## Worked example: ionisation energy and minimum direct gap of films with (100) faces

For 9 films with (100) faces, the ionisation energy and minimum direct gap are given in the following table. The values were obtained from calculations with LDA in GPAW 26.7.0. The crystal structures used here had been relaxed beforehand with a different method, PBE.

| crystal | crystal structure | film | ionisation energy (eV) | minimum direct gap (eV) |
|---|---|---|---|---|
| SiSn(100) | Pmm2 | 6.4 Å, H-capped | 4.710 | 1.281 |
| Al2Ga3As3P2(100) | Imm2 | 8.0 Å | 5.394 | 1.192 |
| Si(100) | C2/m | 10.4 Å, H-capped | 4.973 | 1.110 |
| ZrO2(100) | P4_2/nmc | 9.1 Å | 5.564 | 2.863 |
| Al2SeS(100) | Pmn2_1 | 9.4 Å | 5.358 | 1.243 |
| Cd2HgTe3(100) | I-4m2 | 4.7 Å | 5.449 | 1.573 |
| GaInP2(100) | Pmn2_1 | 6.1 Å | 5.669 | 1.403 |
| Al2GaP3(100) | I-4m2 | 5.8 Å | 5.753 | 0.579 |
| SnPbSe2(100) | P4/nmm | 4.3 Å | 4.994 | 1.379 |

The ionisation energy does not follow the minimum direct gap in any clear way for the crystals listed here. The smallest minimum direct gap in this set, 0.579 eV, belongs to Al2GaP3(100), and the largest minimum direct gap, 2.863 eV, belongs to ZrO2(100). If only the 3 crystals that contain aluminium are considered, a mean minimum direct gap of 1.005 eV is obtained, compared with 1.601 eV for the remaining crystals.